The Poisson's ratio, elastic constant C33, volume per atom and minimum optical phonon frequency listed here for 10 crystals of three elements are calculated values (MACE-MPA-0, MACE).

```
crystal   structure  Poisson's ratio  C33 (GPa)  volume per atom (Å³)  min. optical phonon at Γ (cm⁻¹)
Ta3CrC2    P6_3/mmc             0.32      355.7                 13.01                            36.02
Ni5CuSe6        R-3             0.41      157.0                 15.88                            59.10
CaZn5O6        P3m1             0.43      176.3                 13.29                            29.54
LaAlO3         R-3c             0.27      380.0                 11.17                            43.44
Al2Ni3Cu     P4/mmm             0.35      205.1                 11.80                           128.97
BeCd4Se5        I-4             0.33       60.8                 26.95                            48.45
Ta3VC2     P6_3/mmc             0.36      382.9                 13.38                            26.37
ZrZn2Ga      P4/mmm             0.24      182.2                 16.84                           109.47
MgGa6Pd      P4/mmm             0.44      100.5                 18.96                            38.46
MnPtGe     P4_2/mmc             0.41      175.2                 18.10                            75.31
```

Sorting by elastic constant C33 roughly reverses the order by volume per atom, with smaller volumes per atom mostly among crystals of higher elastic constant C33. The tendency fails for Ta3VC2 compared with Al2Ni3Cu. Its elastic constant C33 is higher (382.9 GPa against 205.1 GPa), but its volume per atom is larger (13.38 Å³ against 11.80 Å³). The elastic constant C33 ranges from 60.8 GPa for BeCd4Se5 to 382.9 GPa for Ta3VC2.